For 10 films that contain germanium, the ionisation energy, electron affinity and band gap given below were calculated with PBE using CP2K. The geometries come from an earlier relaxation with PBEsol.

```
crystal,crystal structure,film,ionisation energy (eV),electron affinity (eV),band gap (eV)
Sc2GeTe2Se2(010),Imm2,5.7 Å,4.941,4.18,0.8
Ge2Sb2Te5(010),Cm,6.0 Å,4.376,3.95,0.4
GeSnTeSe(010),Cm,8.4 Å,4.487,3.93,0.6
Ge3Te2S(010),Cm,4.0 Å,4.605,3.82,0.8
GeSnTeS(11-20),R3m,4.1 Å,4.780,3.73,1.0
SiGe2Sn(11-20),P3m1,"8.2 Å, H-capped",4.760,3.48,1.3
Si5Ge(010),Imm2,"11.6 Å, H-capped",4.599,3.47,1.1
Si3Ge(11-20),R3m,"7.8 Å, H-capped",4.694,3.36,1.3
SiGe(11-20),P3m1,"7.9 Å, H-capped",4.311,3.07,1.2
Ge2SnC3(010),Imm2,"5.0 Å, H-capped",4.415,1.77,2.6
```

The band gap ranges from 0.4 eV for Ge2Sb2Te5(010) to 2.6 eV for Ge2SnC3(010). A larger band gap tends to go with a smaller electron affinity in this table. For Sc2GeTe2Se2(010) and GeSnTeSe(010), the band gap is 0.8 eV and 0.6 eV, and the electron affinity is 4.18 eV and 3.93 eV. Here the crystal with the larger band gap has the larger electron affinity, against the tendency. A mean band gap of 0.7 eV holds for the 5 crystals that contain tellurium, against 1.5 eV for the rest.